Here we have 9 point defects in crystals that contain silicon, and for each one the maximum atomic spin moment and maximum gap near the Fermi level were calculated with PBE0@PBE, using GPAW 26.7.0. The starting point is a set of structures relaxed with PBEsol, a different method from the one behind these results.

```
crystal,crystal structure,defect,max. spin moment of an atom (μB),max. gap near the Fermi level (eV)
SiO2,P4_12_12,"B-doped, cell of 24 atoms",0.143,6.35
MgSiN2,I-42d,"Mg vacancy, cell of 31 atoms",0.164,2.44
Hf3Si3N8,R3,"Si vacancy, cell of 27 atoms",0.211,3.64
Si3N4,P6_3/m,6.25% C,0.227,2.46
Si2GeO6,C2,"H interstitial, cell of 37 atoms",0.239,3.34
Hf2SiGeO8,I-4m2,12.5% N,0.277,2.98
SnSiO4,Cmmm,"N-doped, cell of 24 atoms",0.308,3.96
Tl2SiF6,Fm-3m,"Zn-doped, cell of 36 atoms",0.442,3.03
Si3GeO8,C2,"Si vacancy (site 2 of 2), cell of 47 atoms",0.543,3.24
```

Of all the crystals here, the maximum gap near the Fermi level is largest for B-doped SiO2 (6.35 eV) and smallest for the Mg vacancy in MgSiN2 (2.44 eV). Knowing the maximum gap near the Fermi level of a crystal here doesn't tell you much about its maximum atomic spin moment, since the two aren't related in any obvious way.

With maximum gaps near the Fermi level of 2.98 eV and 3.03 eV, Hf2SiGeO8 with 12.5% N and Zn-doped Tl2SiF6 are practically level, while their maximum atomic spin moments, 0.277 μB and 0.442 μB, differ clearly. Of the crystals here, 5 contain oxygen. Their mean maximum gap near the Fermi level is 3.97 eV, against 2.89 eV for the others.